Results for sheets that contain selenium: band gap and mean nearest-neighbour distance

The table below lists band gap and mean nearest-neighbour distance for 11 sheets that contain selenium. All values were calculated with r2SCAN+D3(BJ) in VASP.

| crystal | form | band gap (eV) | mean nearest-neighbour distance (Å) |
|---|---|---|---|
| Ga4In2Se3S3 | 2 layers | 1.93 | 2.4065 |
| In6Te2Se3S | single layer | 1.92 | 2.6498 |
| W3Se2S4 | single layer | 1.89 | 2.4323 |
| W2MoSe2S4 | single layer | 1.79 | 2.4281 |
| InSe | 4 layers | 1.67 | 2.6696 |
| NbRhTe2Se2 | single layer | 0.20 | 2.5748 |
| NbTeSe | single layer | 0.00 | 2.6663 |
| NbSe2 | 3 layers | 0.00 | 2.5970 |
| TaSnSe2S2 | 2 layers | 0.00 | 2.5228 |
| TiSe2 | 2 layers | 0.00 | 2.5476 |
| NbBSe | single layer | 0.00 | 2.2960 |

The mean nearest-neighbour distance does not follow the band gap in any clear way in this set. For crystals that contain indium (3 of them), the average band gap is 1.84 eV. For the others it is 0.48 eV.